## Summary of band gaps for crystals of space group R3m

Using VASP 6.6.1 with r2SCAN, we calculated the band gaps of 6 crystals of space group R3m. The table summarizes the values. The crystal structures had been relaxed with PBEsol before these calculations were run. The mean atomic mass in the table is not a result of the calculations. It follows directly from the formula.

| crystal | mean atomic mass (u) | band gap (eV) |
|---|---|---|
| Si2Sn3 | 82.46 | 0.0 |
| Ga4AsN3 | 49.48 | 0.0 |
| Co2NiCu | 60.03 | 0.0 |
| LiGaSe2 | 58.65 | 0.4 |
| SiSnC2 | 42.70 | 1.2 |
| ScAlN2 | 24.99 | 3.5 |

The band gap and the mean atomic mass mostly move in opposite directions. A crystal with a larger band gap usually has a lower mean atomic mass. One exception: LiGaSe2 has a larger band gap than Ga4AsN3 (0.4 eV against 0.0 eV), while the mean atomic mass of LiGaSe2 is higher (58.65 u against 49.48 u).